### Change in volume per atom and distance to the site's neighbours of point defects in crystals that contain germanium

This table holds 11 point defects in crystals that contain germanium. For each one it gives the change in volume per atom and distance to the site's neighbours, as calculated with PET-OMAD-S in UPET 0.3.1.

```
crystal      crystal structure                                             defect  change in volume (%)  mean distance to neighbours (Å)
Si4Ge3Sn2C3               P3m1                                            11.1% N                   0.2                           1.8325
Ge3N4                    Fd-3m                          S-doped, cell of 28 atoms                   4.4                           2.2702
Si5Ge                     C2/m                         As-doped, cell of 36 atoms                   0.3                           2.4406
Si4GeSn3                    P2                                             25% Bi                  12.0                           2.7846
Ca3GeO                    Imma                          P-doped, cell of 30 atoms                  -0.7                           3.3164
Si2Ge5Sn                  P3m1                          B-doped, cell of 32 atoms                  -2.9                           2.1516
Si3Ge5                    P3m1                                           16.7% Sb                   5.0                           2.6842
SiGe7                       R3                                           14.3% Sb                   5.5                           2.7023
Y2Al2SiGe                 C2/m                                             25% As                   0.0                           2.8629
Si3Ge4Sn                  Amm2  6.25% Bi, −2.4% biaxial strain in the (010) plane                   1.5                           2.7035
Si3Ge                      R3m   25% As, +4.5% biaxial strain in the (0001) plane                  -0.4                           2.5059
```

Of all crystals here, P-doped Ca3GeO has the largest distance to the site's neighbours. Its value is 3.3164 Å. The smallest distance to the site's neighbours belongs to Si4Ge3Sn2C3 with 11.1% N, with 1.8325 Å. No clear pattern connects the distance to the site's neighbours with the change in volume per atom in this table.